**Computed mean nearest-neighbour distance and density for a set of crystals that contain antimony**

For 15 crystals that contain antimony, the mean nearest-neighbour distance and density listed here were calculated with PET-OMat-S, using UPET.

```
crystal	structure	mean nearest-neighbour distance (Å)	density (g/cm³)
Li2BiSbS4	Pmma	2.59	4.52
GaSbN2	P-4m2	2.08	6.06
Cu3SbP	Pmm2	2.40	6.65
Zr4Co4Bi3Sb	P-43m	2.67	9.42
AlGa5Sb6	P3m1	2.69	5.09
GaB3Sb4	Pmm2	2.35	5.86
In2SbAs	I2_12_12_1	2.74	5.37
Ta3Nb3Sb2	Pmm2	2.73	11.76
Al2In3Sb3As2	R3m	2.67	4.88
Li2NbSbO6	R3	1.99	4.97
AlIn3Sb4	Cm	2.79	5.11
In5SbP4	R3m	2.60	4.81
AlGa3Sb4	R3m	2.69	4.99
Mg3SbAs	Pmm2	2.75	3.31
In2SbAs	P1	2.73	5.37
```

Between Mg3SbAs and Ta3Nb3Sb2 lies the full spread in density, from 3.31 g/cm³ to 11.76 g/cm³. Judging from this table, the mean nearest-neighbour distance says little about the density. Similar in mean nearest-neighbour distance (2.74 Å and 2.73 Å), the crystals In2SbAs (I2_12_12_1) and Ta3Nb3Sb2 nonetheless differ markedly in density, at 5.37 g/cm³ and 11.76 g/cm³.